# Mean nearest-neighbour distance and layer spacing of sheets that contain tellurium

The table lists the mean nearest-neighbour distance and layer spacing of 13 sheets that contain tellurium, all calculated with MACE-MPA-0+D3(BJ) in MACE.

```json
[
  {"crystal": "Bi2Te3", "form": "turned 180°, Te over a deeper Te", "mean nearest-neighbour distance (Å)": 3.0957, "layer spacing (Å)": 10.371},
  {"crystal": "BiSbTe3", "form": "3 layers", "mean nearest-neighbour distance (Å)": 3.0598, "layer spacing (Å)": 10.108},
  {"crystal": "Bi4Sb2Te9", "form": "2 layers", "mean nearest-neighbour distance (Å)": 3.0541, "layer spacing (Å)": 10.155},
  {"crystal": "Bi3SbTe5Se", "form": "3 layers", "mean nearest-neighbour distance (Å)": 3.0160, "layer spacing (Å)": 10.106},
  {"crystal": "Sb2Te2Se", "form": "parallel, Te over Te", "mean nearest-neighbour distance (Å)": 2.9506, "layer spacing (Å)": 9.643},
  {"crystal": "TeI", "form": "2 layers", "mean nearest-neighbour distance (Å)": 2.9059, "layer spacing (Å)": 7.769},
  {"crystal": "HgPbTe2", "form": "parallel, Te over Hg", "mean nearest-neighbour distance (Å)": 2.9003, "layer spacing (Å)": 8.056},
  {"crystal": "Sb4Te3S3", "form": "2 layers", "mean nearest-neighbour distance (Å)": 2.7997, "layer spacing (Å)": 9.453},
  {"crystal": "Sc4Te3Se3", "form": "2 layers", "mean nearest-neighbour distance (Å)": 2.7059, "layer spacing (Å)": 9.699},
  {"crystal": "GaInTeSe", "form": "turned 180°, Te over a hollow", "mean nearest-neighbour distance (Å)": 2.6364, "layer spacing (Å)": 8.261},
  {"crystal": "GaTe", "form": "turned 180°, Te over a hollow", "mean nearest-neighbour distance (Å)": 2.5560, "layer spacing (Å)": 7.916},
  {"crystal": "MoTeS", "form": "turned 180°, S over a hollow", "mean nearest-neighbour distance (Å)": 2.5236, "layer spacing (Å)": 6.491},
  {"crystal": "Ga4TeSe3", "form": "2 layers", "mean nearest-neighbour distance (Å)": 2.4800, "layer spacing (Å)": 8.019}
]
```

The mean nearest-neighbour distance is largest for Bi2Te3 at 3.0957 Å and smallest for Ga4TeSe3 at 2.4800 Å. The table shows a tendency for the layer spacing to rise along with the mean nearest-neighbour distance. An exception appears between TeI (mean nearest-neighbour distance 2.9059 Å, layer spacing 7.769 Å) and GaInTeSe (mean nearest-neighbour distance 2.6364 Å, layer spacing 8.261 Å). The mean nearest-neighbour distance is larger for TeI, but its layer spacing is smaller.